Calculated lattice parameter a and formation energy of crystals of space group Pmmm that contain sulfur

The table below lists the lattice parameter a and formation energy of 10 crystals of space group Pmmm that contain sulfur, calculated with MACE-MPA-0 in MACE 0.3.16.

```
crystal     a (Å)  formation energy (eV/atom)
Cd3Hg3Te5S   4.26                       −0.18
Si3SnS8      3.40                       −0.19
Cd3Pb3Te5S   4.46                       −0.32
Pb8Se5S3     4.35                       −0.56
YCd4SbS3O    4.91                       −0.77
MgCuSO       3.34                       −0.81
SrCuSO       3.91                       −1.26
CaCuSO       3.67                       −1.28
Sc2ZrAs2S2   5.23                       −1.30
Ba2Hf2SO5    4.18                       −3.10
```

Across these crystals, formation energy shows no clear dependence on lattice parameter a. For the 5 entries that contain oxygen, the mean formation energy comes to −1.44 eV/atom. For the rest it is −0.51 eV/atom.